The table lists the elastic constant C44, maximum zone-centre phonon frequency without LO shift and volume per atom of 8 crystals of three elements, calculated with MACE-MPA-0 in MACE 0.3.16.

| crystal | structure | C44 (GPa) | max. phonon at Γ, no LO shift (cm⁻¹) | volume per atom (Å³) |
|---|---|---|---|---|
| Zn3Te2Se | P-3m1 | 26.7 | 135 | 22.3 |
| Zr4CoHg | I422 | 23.9 | 193 | 20.5 |
| Co2NiRu | R3m | 107.7 | 231 | 11.9 |
| Co3Ni4Sn4 | P3m1 | 28.6 | 260 | 14.6 |
| Ta3Al5W2 | P4/mmm | 85.4 | 287 | 16.2 |
| YInN2 | P4/mmm | 86.0 | 431 | 14.0 |
| MgTaO3 | cubic perovskite | 18.3 | 605 | 12.7 |
| Sc3AlN4 | R-3m | 138.7 | 684 | 10.7 |

A higher maximum zone-centre phonon frequency without LO shift is, as a rule, accompanied by a smaller volume per atom. Compare Ta3Al5W2 and Co2NiRu: the maximum zone-centre phonon frequency without LO shift is 287 cm⁻¹ for Ta3Al5W2 and 231 cm⁻¹ for Co2NiRu, while the volume per atom is 16.2 Å³ and 11.9 Å³. So the crystal with the higher maximum zone-centre phonon frequency without LO shift here has the larger volume per atom.